# Table of maximum shift of a host atom and outward shift of the neighbours across selenium vacancies

The following table gives calculated maximum shift of a host atom and outward shift of the neighbours for 8 selenium vacancies. The calculations used SevenNet-0+D3(BJ) and were carried out in SevenNet.

```
crystal	crystal structure	defect	max. shift of a host atom (Å)	mean outward shift of neighbours (Å)
HfSeS	P3m1	Se vacancy, cell of 26 atoms	0.231	0.2
Mo2TeSe3	P3m1	Se vacancy (site 3 of 3), −1.5% biaxial strain in the (0001) plane, cell of 23 atoms	0.055	0.0
MoSeS	P6_3mc	Se vacancy, +1.5% biaxial strain in the (0001) plane, cell of 23 atoms	0.096	0.0
Ga3InSe3S	P3m1	Se vacancy (site 1 of 3), cell of 31 atoms	0.122	-0.1
Zr3HfSe6S2	Pm	Se vacancy (site 1 of 6), cell of 23 atoms	0.165	0.1
ZrHfSe4	P-3m1	Se vacancy (site 1 of 4), cell of 35 atoms	0.208	0.2
MoSe2	P6_3/mmc	Se vacancy, cell of 23 atoms	0.121	-0.1
SnSe2	CdI2 type	Se vacancy, cell of 26 atoms	0.247	0.2
```

The largest maximum shift of a host atom in the table belongs to the Se vacancy in SnSe2, and the smallest maximum shift of a host atom belongs to the Se vacancy in Mo2TeSe3. Sorting by outward shift of the neighbours and by maximum shift of a host atom gives broadly similar orders, since crystals with a larger outward shift of the neighbours tend to have a larger maximum shift of a host atom. When the Se vacancy in Mo2TeSe3 and the Se vacancy in Ga3InSe3S are compared, the tendency is reversed: the Se vacancy in Mo2TeSe3 has the larger outward shift of the neighbours, 0.0 Å against −0.1 Å, yet its maximum shift of a host atom is smaller, 0.055 Å against 0.122 Å.